Calculated maximum gap near the Fermi level and maximum atomic spin moment of point defects in crystals that contain oxygen

The table gives maximum gap near the Fermi level and maximum atomic spin moment for 10 point defects in crystals that contain oxygen, calculated with PBE0 in VASP. The structures used here were relaxed in advance at the r2SCAN level.

```
crystal     crystal structure                        defect  max. gap near the Fermi level (eV)  max. spin moment of an atom (μB)
Sr2NiMoO6                I4/m                       16.7% N                               1.464                             0.967
YNbO4                    P2/c    Zr-doped, cell of 24 atoms                               3.296                             0.822
Sc3Al3WO12                 R3  Al vacancy, cell of 37 atoms                               3.756                             0.697
CsSbP2O8                  P-3                       12.5% N                               2.600                             0.625
InBO3                    R-3c     N-doped, cell of 40 atoms                               4.017                             0.600
Al2SiO5                   P-1    Zn-doped, cell of 32 atoms                               6.041                             0.430
HfTiO4                   C2/m                      16.7% Bi                               2.062                             0.225
CaSnO3                    R-3                      12.5% Ga                               4.243                             0.155
ZrHfGe2O8                 I-4                      12.5% Ga                               5.504                             0.127
MgSiO3                    R-3    In-doped, cell of 40 atoms                               6.388                             0.101
```

In-doped MgSiO3 has the largest maximum gap near the Fermi level in the table, at 6.388 eV, and Sr2NiMoO6 with 16.7% N the smallest, at 1.464 eV. Crystals with a larger maximum gap near the Fermi level mostly have a smaller maximum atomic spin moment. The Al vacancy in Sc3Al3WO12 goes against this. Its maximum gap near the Fermi level is larger than that of HfTiO4 with 16.7% Bi (3.756 eV against 2.062 eV), yet its maximum atomic spin moment is larger (0.697 μB against 0.225 μB). Zn-doped Al2SiO5 and CaSnO3 with 12.5% Ga give one more counter-example. With the larger maximum gap near the Fermi level of the two, 6.041 eV against 4.243 eV, Zn-doped Al2SiO5 still has the larger maximum atomic spin moment: 0.430 μB against 0.155 μB.